## Calculated longitudinal speed of sound and elastic constant C33 of crystals that contain vanadium

Using UPET 0.3.1 at the PET-OMat-S level, the longitudinal speed of sound and elastic constant C33 were worked out for 9 crystals that contain vanadium, as the table shows. The mean atomic mass in the table was not a result of the calculations. It followed directly from the chemical formula.

| crystal | structure | mean atomic mass (u) | longitudinal speed of sound (km/s) | C33 (GPa) |
|---|---|---|---|---|
| VSi4C5 | R3m | 22 | 10.4 | 450.4 |
| VMoN2 | P312 | 44 | 9.1 | 777.9 |
| VWN2 | P6_3/mmc | 66 | 7.8 | 812.0 |
| TiVMoC2 | R3m | 44 | 7.7 | 391.1 |
| HfVCN | P4/mmm | 64 | 7.0 | 667.8 |
| TaVWC2 | R3m | 88 | 6.0 | 450.9 |
| VCo6Ge6 | P6/mmm | 65 | 6.0 | 399.8 |
| HfVCu2O4 | P4/mmm | 53 | 5.4 | 320.8 |
| Li2VS2 | P-4m2 | 26 | 4.9 | 47.9 |

Among these crystals, VWN2 had the highest elastic constant C33, at 812.0 GPa, and Li2VS2 the lowest, at 47.9 GPa. Broadly, the crystals with the higher longitudinal speeds of sound were also those with the higher elastic constants C33. A counterexample came from TiVMoC2 and TaVWC2: with 7.7 km/s the longitudinal speed of sound of TiVMoC2 was higher than the 6.0 km/s of TaVWC2, but its elastic constant C33 of 391.1 GPa was lower than 450.9 GPa. Among the 3 crystals that contain nitrogen, the elastic constant C33 averaged 752.6 GPa, against 343.5 GPa among the rest. VWN2 and TiVMoC2 matched closely in longitudinal speed of sound, with 7.8 km/s and 7.7 km/s, while their elastic constants C33 of 812.0 GPa and 391.1 GPa were clearly apart.